The table lists 11 point defects in crystals that contain magnesium. For each one it gives the change in volume per atom and maximum gap near the Fermi level. All values were calculated with r2SCAN in VASP.

```json
[
  {"crystal": "MgO", "crystal structure": "rock salt", "defect": "6.25% F", "change in volume (%)": 3.442, "max. gap near the Fermi level (eV)": 5.1},
  {"crystal": "Mg2TiGeO6", "crystal structure": "R3", "defect": "Ga-doped, cell of 40 atoms", "change in volume (%)": 0.728, "max. gap near the Fermi level (eV)": 3.7},
  {"crystal": "MgS", "crystal structure": "rock salt", "defect": "Se-doped, cell of 32 atoms", "change in volume (%)": 1.036, "max. gap near the Fermi level (eV)": 3.3},
  {"crystal": "Mg2AlIN2", "crystal structure": "I-4m2", "defect": "Ga-doped, cell of 30 atoms", "change in volume (%)": 0.136, "max. gap near the Fermi level (eV)": 2.4},
  {"crystal": "Mg3ZnO4", "crystal structure": "Cm", "defect": "12.5% F", "change in volume (%)": 4.179, "max. gap near the Fermi level (eV)": 2.3},
  {"crystal": "Mg6ZnCdO8", "crystal structure": "P2/m", "defect": "12.5% F", "change in volume (%)": 6.308, "max. gap near the Fermi level (eV)": 2.3},
  {"crystal": "Mg2BeCd2Te5", "crystal structure": "R3m", "defect": "As-doped, cell of 30 atoms", "change in volume (%)": -1.861, "max. gap near the Fermi level (eV)": 1.9},
  {"crystal": "MgCO3", "crystal structure": "R-3c", "defect": "Co-doped, cell of 40 atoms", "change in volume (%)": 0.044, "max. gap near the Fermi level (eV)": 1.9},
  {"crystal": "MgZrTiO5", "crystal structure": "Amm2", "defect": "10% N", "change in volume (%)": 1.501, "max. gap near the Fermi level (eV)": 1.2},
  {"crystal": "MgZnO2", "crystal structure": "P-6m2", "defect": "25% N", "change in volume (%)": 1.534, "max. gap near the Fermi level (eV)": 1.1},
  {"crystal": "Mg2Cd2Te3Se", "crystal structure": "Cm", "defect": "25% In", "change in volume (%)": 2.020, "max. gap near the Fermi level (eV)": 1.0}
]
```

The maximum gap near the Fermi level is largest for MgO with 6.25% F (5.1 eV) and smallest for Mg2Cd2Te3Se with 25% In (1.0 eV). Knowing the maximum gap near the Fermi level of a crystal in this table does not help you guess its change in volume per atom.